# Calculated density of states near the Fermi level and volume per atom of crystals that contain molybdenum

This table holds calculated density of states near the Fermi level and volume per atom for 8 crystals that contain molybdenum. The calculations used PBEsol and were run in the unnamed plane-wave code.

| crystal | structure | DOS within 0.2 eV of the Fermi level (states/eV per atom) | volume per atom (Å³) |
|---|---|---|---|
| TiPtMo2 | P4_2/mmc | 1.3 | 15.3 |
| Pd3Rh5Mo | Imm2 | 1.0 | 14.0 |
| Ni5RhMo2 | Amm2 | 0.8 | 11.9 |
| TiIrWMo | F-43m | 0.7 | 15.0 |
| Ti3MoN4 | P-6m2 | 0.7 | 9.6 |
| Fe3Mo3Sn2 | P-6m2 | 0.6 | 15.3 |
| W7Mo | C2/m | 0.5 | 15.6 |
| W2MoSi5Ge | Cm | 0.1 | 13.6 |

For these crystals, the density of states near the Fermi level and the volume per atom appear unrelated. For TiPtMo2 the density of states near the Fermi level is 1.3 states/eV per atom, the highest value here. For W2MoSi5Ge it is 0.1 states/eV per atom, the lowest value.